In this example we computed the ionisation energy and surface energy of 11 films with (10-11) faces. Every calculation used PBEsol and was run in VASP.

```
crystal          crystal structure    film  ionisation energy (eV)  surface energy (J/m²)
In2O3(10-11)                  R-3c   9.1 Å                     6.6                    1.6
GeS2(10-11)                 P3_221   8.0 Å                     6.3                    0.5
CoAs2O6(10-11)               P-31m   9.1 Å                     6.1                    0.9
AlCoO3(10-11)                  R-3   7.9 Å                     5.8                    2.7
LuInO3(10-11)                  R-3   9.2 Å                     5.1                    1.8
La2SO2(10-11)                P-3m1   9.3 Å                     4.9                    0.6
CaZn2P2(10-11)               P-3m1   6.1 Å                     4.8                    1.0
SrZn2Sb2(10-11)              P-3m1   6.9 Å                     4.3                    0.6
Li2SnN2(10-11)               P-3m1   5.0 Å                     3.1                    1.0
Li2ZrN2(10-11)               P-3m1   5.0 Å                     2.8                    1.4
Gd2SeO2(10-11)               P-3m1  12.0 Å                     1.9                    1.5
```

We also compared the ionisation energy with the surface energy, but in this table the two showed no clear relation. The ionisation energy was highest for In2O3(10-11) at 6.6 eV and lowest for Gd2SeO2(10-11) at 1.9 eV.